## Crystals that contain carbon: effective electron mass and mean nearest-neighbour distance

We worked through 7 crystals that contain carbon in SIESTA 5.4.2, computing the effective electron mass and mean nearest-neighbour distance of each with LDA, and the results went into the table below.

| crystal | structure | electron mass (mₑ) | mean nearest-neighbour distance (Å) |
|---|---|---|---|
| Si3GeC2 | Cmc2_1 | 0.3 | 1.98 |
| GeC | zinc blende | 0.3 | 1.97 |
| Al4C3 | R-3m | 0.3 | 1.96 |
| GeSn6C5 | P31m | 0.1 | 2.22 |
| ZnCdC2N4 | R-3m | 0.7 | 1.50 |
| Sb2CO5 | Imm2 | 0.5 | 1.73 |
| Ga2CS | P3m1 | 0.4 | 2.05 |

As a tendency rather than a strict rule, the crystals with the larger mean nearest-neighbour distances had the smaller effective electron masses. Ga2CS and GeC were among the cases that broke the trend. With 2.05 Å, Ga2CS had a mean nearest-neighbour distance that was larger than the 1.97 Å of GeC, and still its effective electron mass of 0.4 mₑ was larger than the 0.3 mₑ of GeC. For mean nearest-neighbour distance, the range ran from 1.50 Å for ZnCdC2N4 up to 2.22 Å for GeSn6C5.